Calculated density and mean nearest-neighbour distance of crystals that contain aluminium

The density and mean nearest-neighbour distance of the 12 crystals that contain aluminium in the following table are calculated values, obtained with LDA as implemented in VASP. The column of mean atomic masses is taken from the formulas and does not come from the calculations.

| crystal | structure | density (g/cm³) | mean atomic mass (u) | mean nearest-neighbour distance (Å) |
|---|---|---|---|---|
| AlFe2Re | Heusler | 11.48 | 81.22 | 2.48 |
| Al3Cu3Pt2 | P-6m2 | 9.61 | 82.72 | 2.45 |
| Ta4Al11Rh | C222 | 7.67 | 70.22 | 2.67 |
| AlMo | WC type | 6.82 | 61.47 | 2.73 |
| TiAlNi | Amm2 | 5.59 | 44.51 | 2.45 |
| AlInCu2Se4 | I-4 | 5.50 | 73.10 | 2.40 |
| NbAlO4 | P-4m2 | 5.28 | 30.65 | 1.91 |
| GaAlN2 | R3m | 4.84 | 31.18 | 1.89 |
| ScAl2GaO6 | R3 | 4.70 | 26.46 | 1.89 |
| Al4Cd2Se3S5 | Cm | 4.33 | 52.14 | 2.45 |
| Al3Co | P6_3/mmc | 4.32 | 34.97 | 2.39 |
| Al2InP3 | I-4m2 | 3.35 | 43.62 | 2.39 |

The mean atomic mass and the mean nearest-neighbour distance tend to rise together: where the mean atomic mass is higher, the mean nearest-neighbour distance is mostly larger too. The tendency does not hold for every pair. Al3Cu3Pt2 has the higher mean atomic mass (82.72 u against 61.47 u for AlMo), yet its mean nearest-neighbour distance of 2.45 Å is smaller than that of AlMo, at 2.73 Å.